Crystals that contain gadolinium: density and volume per atom

Calculations with SevenNet-l3i5 in SevenNet provided the density and volume per atom of 9 crystals that contain gadolinium, which are summarized in the table below. The mean atomic mass listed in the table is not a calculated result. It follows directly from the chemical formula.

\begin{tabular}{lrrrr}
\hline
crystal & structure & mean atomic mass (u) & density (g/cm³) & volume per atom (Å³) \\
\hline
GdAlGa2O6 & Cm & 42 & 5.659 & 12.315 \\
GdYO3 & P3m1 & 59 & 6.875 & 14.210 \\
Gd2SO2 & P-3m1 & 76 & 7.238 & 17.370 \\
Gd2TiAlO6 & Fm-3m & 49 & 7.268 & 11.089 \\
GdAs & rock salt & 116 & 7.538 & 25.572 \\
GdInO3 & P3m1 & 64 & 7.717 & 13.774 \\
GdInO3 & P-3m1 & 64 & 7.799 & 13.630 \\
GdLuO3 & Pnma & 76 & 9.085 & 13.899 \\
GdCuPb & P6\_3/mmc & 143 & 10.126 & 23.396 \\
\hline
\end{tabular}

At the upper end of the volume per atom column stands GdAs with 25.572 Å³. At the lower end stands Gd2TiAlO6 with 11.089 Å³. The mean atomic mass and the volume per atom tend to rise together: a higher mean atomic mass usually comes with a larger volume per atom. Against this trend, GdInO3 (P3m1) has a higher mean atomic mass than GdYO3 (64 u versus 59 u), and still the volume per atom of GdInO3 (P3m1) is smaller: 13.774 Å³ against 14.210 Å³.